**Calculated mean nearest-neighbour distance and density of crystals that contain tin**

This table contains 16 crystals that contain tin together with their mean nearest-neighbour distance and density, each calculated with LDA as implemented in CP2K 2026.2.

```
crystal,structure,mean nearest-neighbour distance (Å),density (g/cm³)
Si2SnC,I-42d,2.0864,4.784
Si2GeSn2,Imm2,2.4737,4.891
CsRbSnI6,F-43m,3.1101,5.026
CdSnS3,R3m,2.5590,5.291
Na2ZnSnO4,P-1,2.1258,5.577
MgSnTeSe,P4/mmm,2.9398,5.618
MgSn5Se6,Cmm2,2.7841,5.855
GeSnTeS,P4/mmm,2.8832,5.931
KYSn2O6,Amm2,2.1021,6.043
SnSO,P4/nmm,2.3752,6.054
GeSn2C2,Imm2,2.0132,6.271
GeSnTeSe,R3m,2.8233,6.360
MoSnTe2S2,P-6m2,2.6602,6.560
Sn2TeSe,P4mm,2.9963,7.084
SnPbSe2,Pmm2,2.9240,7.594
Zr3GaMo3Sn,R3,2.6190,8.899
```

The mean nearest-neighbour distance and the density show no systematic relation here. Volumes calculated with LDA tend to fall slightly below measured values, so the densities are slightly overestimated.